## Minimum direct gaps computed for crystals that contain oxygen

For 10 crystals that contain oxygen, the table reports minimum direct gaps as obtained from calculations with r2SCAN+D4. These calculations were carried out in VASP. The atomic positions and cell shapes had been optimised with PBEsol in advance. The column of mean atomic masses is derived from the formulas, not from the calculations.

```
crystal,mean atomic mass (u),minimum direct gap (eV)
LiBiO3 (R-3c),52.8,1.1
LiAlO2 (R-3m),16.5,7.5
AlGaO3 (Pnma),28.9,3.5
AlGaO3 (Cm),28.9,4.1
AlGaIn2O6 (P-6m2),42.2,2.8
Cd3S3O10 (P2_1),37.1,4.1
NaClO4 (P4_2/nmc),20.4,5.8
Ag2TeO3 (C2/m),65.2,1.2
AlGaO3 (R32),28.9,5.0
CdBiBrO2 (P2_1/m),86.7,3.3
```

Of the crystals listed, LiAlO2 has the largest minimum direct gap, at 7.5 eV. The smallest minimum direct gap belongs to LiBiO3, at 1.1 eV. The data show a tendency for the minimum direct gap and the mean atomic mass to move in opposite directions. A crystal with a larger minimum direct gap mostly has a lower mean atomic mass. A counterexample is found in CdBiBrO2 and LiBiO3. With 3.3 eV against 1.1 eV, CdBiBrO2 has the larger minimum direct gap. With 86.7 u against 52.8 u, its mean atomic mass is still higher than that of LiBiO3.